# Maximum shift of a host atom and outward shift of the neighbours across point defects in crystals that contain niobium

We ran r2SCAN calculations in the unnamed code on 13 point defects in crystals that contain niobium, and the table shows the resulting maximum shift of a host atom and outward shift of the neighbours.

```
crystal,crystal structure,defect,max. shift of a host atom (Å),mean outward shift of neighbours (Å)
Nb3Mo13,Pm-3m,"Mo vacancy (site 1 of 4), cell of 31 atoms",0.02,-0.024
ScNbC2,R-3m,"Nb vacancy, cell of 27 atoms",0.14,0.125
TaNb3AsP3,Cm,"P-on-Nb antisite (site 1 of 3), cell of 24 atoms",0.11,0.006
Ta3NbN4,Cmm2,"Ta vacancy (site 1 of 2), cell of 31 atoms",0.14,0.108
TaNb7As2P6,Cm,"As vacancy (next to 6 Nb), cell of 31 atoms",0.06,-0.010
NbP,I4_1md,"Nb vacancy, +1% biaxial strain in the (001) plane, cell of 35 atoms",0.06,-0.004
Ta3Nb4VN8,Cm,"Nb vacancy (site 2 of 4), cell of 31 atoms",0.14,0.094
Ti3Nb2CN4,Cm,"N vacancy (site 4 of 4), cell of 29 atoms",0.12,0.083
Hf2Ta2NbC5,R3m,"Hf-on-Ta antisite (site 1 of 2), cell of 30 atoms",0.03,0.028
TaNbAl2O8,Cm,"Al vacancy (site 1 of 2), cell of 35 atoms",0.28,0.145
Ta6Nb,R-3,"Ta-on-Nb antisite, cell of 35 atoms",0.02,0.011
ZrTiNbN3,Imm2,"Zr-on-Nb antisite, cell of 30 atoms",0.10,-0.004
NbN,WC type,"Nb vacancy, cell of 35 atoms",0.16,0.112
```

The maximum shift of a host atom and the outward shift of the neighbours broadly move together here, with a larger maximum shift of a host atom typically paired with a larger outward shift of the neighbours. One exception to this is the As vacancy in TaNb7As2P6, which has a larger maximum shift of a host atom than the Ta-on-Nb antisite in Ta6Nb (0.06 Å against 0.02 Å), yet its outward shift of the neighbours of −0.010 Å is smaller than the 0.011 Å of the Ta-on-Nb antisite in Ta6Nb.